**Crystals that contain indium: minimum optical phonon frequency, isotopically pure lattice thermal conductivity at 300 K, volume per atom and formation energy**

The minimum optical phonon frequency, isotopically pure lattice thermal conductivity at 300 K, volume per atom and formation energy shown for the following 6 crystals that contain indium were obtained by calculation, with r2SCAN as the method and the unnamed code as the code.

```json
[
  {"crystal": "AlGaIn2Sb4", "structure": "R3m", "min. optical phonon at Γ (cm⁻¹)": 31.06, "lattice thermal conductivity at 300 K, single isotopes (W/(m K))": 14.56, "volume per atom (Å³)": 32.1, "formation energy (eV/atom)": -0.2233},
  {"crystal": "In3Sb2P", "structure": "Imm2", "min. optical phonon at Γ (cm⁻¹)": 43.28, "lattice thermal conductivity at 300 K, single isotopes (W/(m K))": 12.35, "volume per atom (Å³)": 31.7, "formation energy (eV/atom)": -0.2577},
  {"crystal": "Ga2In3N5", "structure": "Imm2", "min. optical phonon at Γ (cm⁻¹)": 83.42, "lattice thermal conductivity at 300 K, single isotopes (W/(m K))": 61.35, "volume per atom (Å³)": 13.8, "formation energy (eV/atom)": -0.2722},
  {"crystal": "GaIn3As4", "structure": "Pmm2", "min. optical phonon at Γ (cm⁻¹)": 51.24, "lattice thermal conductivity at 300 K, single isotopes (W/(m K))": 16.72, "volume per atom (Å³)": 27.0, "formation energy (eV/atom)": -0.3933},
  {"crystal": "Ga2In3P5", "structure": "Imm2", "min. optical phonon at Γ (cm⁻¹)": 62.25, "lattice thermal conductivity at 300 K, single isotopes (W/(m K))": 39.04, "volume per atom (Å³)": 23.4, "formation energy (eV/atom)": -0.4165},
  {"crystal": "AlGa2In2P5", "structure": "I-4m2", "min. optical phonon at Γ (cm⁻¹)": 61.12, "lattice thermal conductivity at 300 K, single isotopes (W/(m K))": 36.36, "volume per atom (Å³)": 22.4, "formation energy (eV/atom)": -0.4881}
]
```

The volume per atom ranges from 13.8 Å³ for Ga2In3N5 to 32.1 Å³ for AlGaIn2Sb4. Crystals with a higher minimum optical phonon frequency tend to have a smaller volume per atom. One exception is Ga2In3P5. Its minimum optical phonon frequency of 62.25 cm⁻¹ is higher than the 61.12 cm⁻¹ of AlGa2In2P5, but its volume per atom, 23.4 Å³, is larger than that of AlGa2In2P5, 22.4 Å³.